Calculated bulk modulus and formation energy of crystals that contain carbon

The table below lists the bulk modulus and formation energy of 11 crystals that contain carbon, calculated with PBEsol in the unnamed code.

```
crystal     structure  bulk modulus (GPa)  formation energy (eV/atom)
TaNb3C4         Pm-3m               327.1                      -0.641
Nb2GaC       P6_3/mmc               193.5                      -0.617
TiNb2CN2        P-6m2               297.6                      -1.048
TiNbPC         P4/mmm               213.0                      -0.611
GeC              P3m1               185.7                       0.364
HfTa2NbC4        C2/m               314.1                      -0.775
V6CN2           P-31m               281.2                      -0.940
Zr2Ga6C         Fm-3m               101.0                       0.061
HfTa3C4        P4/mmm               319.9                      -0.772
Si6Ge3Sn2C         P1                81.8                       0.186
Zr2HfC2N         P3m1               249.6                      -1.317
```

At 0.364 eV/atom, the formation energy of GeC is the highest in the set. At the other end, Zr2HfC2N has a formation energy of -1.317 eV/atom. On the whole, the formation energy tends to fall as the bulk modulus rises. The tendency does not hold for TaNb3C4 and Zr2HfC2N. The bulk modulus is 327.1 GPa for TaNb3C4 and 249.6 GPa for Zr2HfC2N, while the formation energy is -0.641 eV/atom and -1.317 eV/atom respectively, so the formation energy of TaNb3C4 is higher. The mean formation energy is -1.102 eV/atom among the 3 crystals that contain nitrogen and -0.351 eV/atom among the rest.